Computed minimum direct gap, electron affinity and surface energy for a set of films that contain indium

The minimum direct gap, electron affinity and surface energy given here for 13 films that contain indium were obtained by calculation, with PBE as the method and VASP 6.6.1 as the code.

```
crystal           crystal structure    film  minimum direct gap (eV)  electron affinity (eV)  surface energy (J/m²)
GaInN2(110)                   I-42d   6.8 Å                     1.03                     4.6                   1.42
ScAl2InO6(001)               P2_1/c   7.7 Å                     1.37                     4.6                   1.24
AlGaInP3(11-20)                P3m1   8.0 Å                     1.64                     4.0                   0.66
Al2Ga2InAs5(010)                 Cm   6.2 Å                     0.82                     4.7                   0.62
Ga2InAs3(100)                 I-4m2   6.2 Å                     0.78                     4.6                   0.55
GaInP2(100)                  Pmn2_1   8.1 Å                     1.72                     3.7                   0.51
ScInS3(10-10)              P6_3/mmc  10.8 Å                     0.97                     4.8                   0.41
Ga3In2As5(100)                 Imm2   4.2 Å                     1.62                     3.7                   0.39
In2CdSe4(101)                 I-42m  10.6 Å                     1.02                     4.7                   0.39
GaIn3Sb4(010)                    Cm   4.6 Å                     1.29                     3.8                   0.29
In2SbAs(11-20)                 P3m1   4.5 Å                     1.57                     3.5                   0.27
In5As4N(11-20)                  R3m   4.2 Å                     1.40                     3.8                   0.26
In2BiSb(11-20)                  R3m   4.8 Å                     1.20                     3.7                   0.24
```

Of the crystals in the table, GaInP2(100) has the largest minimum direct gap, at 1.72 eV, and Ga2InAs3(100) the smallest minimum direct gap, at 0.78 eV. In general, a larger minimum direct gap goes along with a smaller electron affinity in these crystals, with some exceptions. Not every pair fits the tendency. The minimum direct gap of AlGaInP3(11-20) (1.64 eV) is larger than that of In2BiSb(11-20) (1.20 eV), but the electron affinity of AlGaInP3(11-20), 4.0 eV, is larger than the 3.7 eV found for In2BiSb(11-20).